# Formation energy and longitudinal speed of sound for crystals that contain bismuth

These are my PBEsol results from VASP 6.6.1 for 14 crystals that contain bismuth, listing the formation energy and longitudinal speed of sound of each. Whether all of these crystals can be made is not something these calculations show. Some of them exist only on paper.

```
crystal                   formation energy (eV/atom)  longitudinal speed of sound (km/s)
Tl2Bi2TeSe3 (Cm)                               −0.38                                2.88
NaMgBi (P4/nmm)                                −0.41                                3.00
ThBi (NiAs type)                               −0.51                                3.15
Ba2Ag2BiAs (P-6m2)                             −0.71                                3.33
NaBiS2 (R-3m)                                  −0.77                                3.89
CuBiO2 (R-3m)                                  −0.88                                4.23
BaLiBi (P6_3/mmc)                              −0.88                                3.15
Bi4TeSeO4 (Cmmm)                               −1.01                                3.72
YPtBi (half-Heusler)                           −1.05                                3.79
CsKBi2O6 (Fm-3m)                               −1.12                                5.10
KBiO3 (cubic perovskite)                       −1.17                                5.38
Cs2NaBiCl6 (Fm-3m)                             −1.66                                2.99
K2TaBiO6 (Fm-3m)                               −1.97                                6.43
ScAlGaBiO6 (R3)                                −2.44                                6.22
```

The formation energy ranges from −2.44 eV/atom for ScAlGaBiO6 up to −0.38 eV/atom for Tl2Bi2TeSe3. The longitudinal speed of sound and the formation energy run against each other fairly well: a higher longitudinal speed of sound mostly means a lower formation energy, with some exceptions. It doesn't hold for every pair. For NaBiS2 I get a longitudinal speed of sound of 3.89 km/s and a formation energy of −0.77 eV/atom, for Cs2NaBiCl6 a longitudinal speed of sound of 2.99 km/s and a formation energy of −1.66 eV/atom, so NaBiS2 has the higher longitudinal speed of sound but its formation energy is higher. I get a mean formation energy of −1.43 eV/atom for the 6 crystals that contain oxygen and −0.80 eV/atom for all others. NaMgBi and Cs2NaBiCl6 are a good example that a similar longitudinal speed of sound doesn't mean a similar formation energy. The longitudinal speed of sound values are 3.00 km/s and 2.99 km/s, the formation energy values −0.41 eV/atom and −1.66 eV/atom.